### Point defects in crystals that contain palladium: substitution energy and density of states near the Fermi level

Calculations with PBE+D3(BJ) in VASP give the substitution energy and density of states near the Fermi level of 9 point defects in crystals that contain palladium, collected in the table below.

| crystal | crystal structure | defect | substitution energy (eV) | DOS within 0.4 eV of the Fermi level (states/eV per atom) |
|---|---|---|---|---|
| Ta2PdS6 | C2/m | Sb-doped, cell of 27 atoms | 1.98 | 0.262 |
| PdS2 | Pbca | Cu-doped, cell of 24 atoms | 0.59 | 0.344 |
| ZrPdWS6 | Cm | Se-doped, cell of 27 atoms | 0.33 | 0.205 |
| PdPtTe2 | R3m | Bi-doped, cell of 28 atoms | 0.29 | 0.471 |
| TiPdMoS6 | Cm | Se-doped, cell of 45 atoms | 0.29 | 0.248 |
| Pd2Te2SeS | P3m1 | I-doped, cell of 36 atoms | 0.24 | 0.483 |
| PdPtTe2S2 | Pm | Cl-doped, cell of 24 atoms | 0.10 | 0.350 |
| PdBi2 | I4/mmm | Sb-doped, −1.2% biaxial strain in the (001) plane, cell of 27 atoms | -0.01 | 0.391 |
| TiPd2Te4Se2 | P3m1 | Cl-doped, cell of 36 atoms | -0.74 | 0.543 |

Looking at substitution energy alone, Sb-doped Ta2PdS6 leads with 1.98 eV, and Cl-doped TiPd2Te4Se2 trails with -0.74 eV. By and large, the higher the density of states near the Fermi level, the lower the substitution energy. Not every pair fits. With a density of states near the Fermi level of 0.262 states/eV per atom, Sb-doped Ta2PdS6 is ahead of Se-doped ZrPdWS6 at 0.205 states/eV per atom, but its substitution energy of 1.98 eV is higher than the 0.33 eV of Se-doped ZrPdWS6. Also at odds with the tendency are Cu-doped PdS2 and Se-doped TiPdMoS6. Of the two, Cu-doped PdS2 has the higher density of states near the Fermi level, at 0.344 states/eV per atom against 0.248 states/eV per atom for Se-doped TiPdMoS6, and yet its substitution energy of 0.59 eV is higher than the 0.29 eV of Se-doped TiPdMoS6. On average, the substitution energy comes to 0.59 eV for the 6 crystals that contain sulfur, and to -0.15 eV for the rest.

The defects are taken as neutral, with energies for atoms exchanged with the pure elements.